Each row of the table is one of 15 sheets that contain tellurium. The columns hold effective hole mass, ionisation energy and effective electron mass, and these were computed in VASP with rev-vdW-DF2.

\begin{tabular}{lrrrr}
\hline
crystal & form & hole mass (mₑ) & ionisation energy (eV) & electron mass (mₑ) \\
\hline
WMoTe2S2 & 2 layers & 1.816 & 5.197 & 0.505 \\
MoTe2 & 4 layers & 1.509 & 5.005 & 0.511 \\
Bi2Te3 & 3 layers & 1.140 & 5.194 & 0.078 \\
GeSnBi4Te8 & single layer & 0.633 & 5.161 & 0.102 \\
GaTe & 2 layers & 0.545 & 5.105 & 0.247 \\
BiSb3Te6 & single layer & 0.505 & 5.274 & 0.094 \\
Bi2Sb2Te5S & single layer & 0.443 & 5.283 & 0.103 \\
ZnBi2Te4 & single layer & 0.374 & 5.213 & 0.218 \\
GeSnSb4Te8 & single layer & 0.371 & 4.934 & 0.101 \\
BiSbTe2Se & single layer & 0.368 & 5.341 & 0.107 \\
SnBiSbTe4 & 2 layers & 0.355 & 4.980 & 0.104 \\
GeSb2Te4 & single layer & 0.321 & 5.087 & 0.095 \\
InSiTe3 & 2 layers & 0.307 & 5.314 & 0.278 \\
CrSiTe3 & single layer & 0.268 & 5.126 & 0.642 \\
CdPTe3 & single layer & 0.194 & 5.252 & 0.118 \\
\hline
\end{tabular}

The ionisation energy and the effective hole mass show no clear relation in this table. Compare WMoTe2S2 with ZnBi2Te4. With an ionisation energy of 5.197 eV and 5.213 eV, the two are close. With an effective hole mass of 1.816 mₑ and 0.374 mₑ, they are not. For the ionisation energy, a mean of 5.025 eV holds for the 3 crystals that contain tin, and a mean of 5.199 eV for the others. Of all the crystals here, BiSbTe2Se has the highest ionisation energy, with 5.341 eV. The lowest ionisation energy is found for GeSnSb4Te8, with 4.934 eV.